The effective hole mass and mean nearest-neighbour distance of crystals that contain scandium

This table collects calculated effective hole mass and mean nearest-neighbour distance for 17 crystals that contain scandium. The calculations were carried out in ABINIT 10.8.3 with PBEsol.

```
crystal,structure,hole mass (mₑ),mean nearest-neighbour distance (Å)
YScP2O8,I-4m2,2.69,1.66
ScNbGe2O8,I-4m2,2.60,1.80
ScZn2Al3O8,R-3m,1.33,1.94
ScAlN2,P-4m2,1.87,1.97
ScAlIn2O6,R3,1.54,1.98
KScTi2O6,I-42m,1.05,2.04
MgSc4CdO8,F-43m,1.08,2.08
Sc3Al2N5,Immm,0.42,2.10
ScInN2,P3m1,0.56,2.11
Sc3AlInN5,Imm2,0.47,2.16
ScAlIn2N4,R-3m,0.58,2.20
YScGaN3,P3m1,0.64,2.24
YSc2InN4,C2/m,0.54,2.27
ScAlP2,P3m1,2.28,2.41
MgSc4ZnSe8,F-43m,0.34,2.55
Sc2AlGaSe6,R3,0.33,2.57
MgSc2Se4,spinel,0.41,2.59
```

On the whole, crystals with a larger mean nearest-neighbour distance have a smaller effective hole mass, although the pattern is not perfect. ScAlP2 goes against this. Its mean nearest-neighbour distance is larger than that of Sc3Al2N5 (2.41 Å against 2.10 Å), yet its effective hole mass is larger (2.28 mₑ against 0.42 mₑ). The 6 crystals that contain oxygen have a mean effective hole mass of 1.72 mₑ, whereas the others have a mean of 0.77 mₑ.